Computed density of states near the Fermi level and Fermi velocity, crystals that contain oxygen

Calculations with revPBE in FLEUR MaX-R8.1 gave the density of states near the Fermi level and Fermi velocity shown below for 9 crystals that contain oxygen. Before these calculations, all structures had been relaxed with PBEsol. The mean atomic mass is given for reference. It comes from the formula, not from the calculations.

| crystal | mean atomic mass (u) | DOS within 0.2 eV of the Fermi level (states/eV per atom) | mean Fermi velocity (×10⁵ m/s) |
|---|---|---|---|
| NaLiO2 (P4/mmm) | 15.5 | 2.050 | 1.2 |
| NaCaO2 (P4/mmm) | 23.8 | 1.618 | 1.0 |
| CuO (zinc blende) | 39.8 | 1.152 | 2.8 |
| NaCdO2 (P4/mmm) | 41.8 | 0.983 | 1.9 |
| LiNiO2 (R-3m) | 24.4 | 0.597 | 1.6 |
| CuO (P4_2/mmc) | 39.8 | 0.550 | 3.0 |
| LiVO2 (R-3m) | 22.5 | 0.536 | 2.9 |
| MgCuO2 (P-6m2) | 30.0 | 0.454 | 2.9 |
| NaPbO2 (P4/mmm) | 65.5 | 0.177 | 7.7 |

The extremes of Fermi velocity are 7.7 ×10⁵ m/s for NaPbO2 and 1.0 ×10⁵ m/s for NaCaO2. The density of states near the Fermi level and the Fermi velocity tend to move in opposite directions. Where the density of states near the Fermi level is higher, the Fermi velocity is mostly lower. Compare CuO (zinc blende) and LiNiO2. The density of states near the Fermi level is 1.152 states/eV per atom for CuO (zinc blende) and 0.597 states/eV per atom for LiNiO2, and the Fermi velocity is 2.8 ×10⁵ m/s for CuO (zinc blende) and 1.6 ×10⁵ m/s for LiNiO2. The crystal with the higher density of states near the Fermi level thus has the higher Fermi velocity, against the tendency.